We use VASP to calculate, with PBEsol, the lattice parameter a, maximum zone-centre phonon frequency without LO shift and minimum optical phonon frequency of 13 crystals of space group Fm-3m that contain oxygen. The table collects the results. We obtain the mean atomic mass from the formula alone, not from the calculations.

| crystal | a (Å) | max. phonon at Γ, no LO shift (cm⁻¹) | min. optical phonon at Γ (cm⁻¹) | mean atomic mass (u) |
|---|---|---|---|---|
| BaSrPb2O6 | 8.53 | 676 | −189.91 | 73.53 |
| Ba2LaAsO6 | 8.39 | 724 | 57.23 | 58.45 |
| Ba2InSbO6 | 8.27 | 748 | −67.99 | 60.72 |
| Ba2YSbO6 | 8.40 | 758 | −64.99 | 58.13 |
| Ba2VInO6 | 8.08 | 761 | 93.20 | 53.64 |
| Sr2SnPbO6 | 8.29 | 769 | −207.05 | 59.71 |
| Rb2NbVO6 | 7.87 | 786 | −402.69 | 41.08 |
| TiTaSn2O6 | 7.94 | 803 | −116.13 | 56.22 |
| Ca2ZrPbO6 | 8.28 | 831 | −239.35 | 47.46 |
| TaSn2BiO6 | 8.48 | 840 | −232.66 | 72.33 |
| Sr2CaMoO6 | 8.22 | 845 | −187.89 | 40.73 |
| Ca2MgSO6 | 7.33 | 849 | −153.83 | 23.25 |
| YNbCd2O6 | 8.23 | 886 | −312.35 | 50.26 |

Crystals with a larger lattice parameter a mostly have a higher mean atomic mass as well. Ba2YSbO6 and Ba2InSbO6 break the tendency. The lattice parameter a is larger for Ba2YSbO6 (8.40 Å, against 8.27 Å), while the mean atomic mass is lower for Ba2YSbO6 (58.13 u, against 60.72 u). We find the largest lattice parameter a for BaSrPb2O6, at 8.53 Å, and the smallest lattice parameter a for Ca2MgSO6, at 7.33 Å. The mean lattice parameter a comes to 7.94 Å for the 3 crystals that contain calcium, against 8.25 Å for the rest. When the table shows a frequency below zero, it reports an imaginary mode. That mode signals that the structure is not stable as it stands.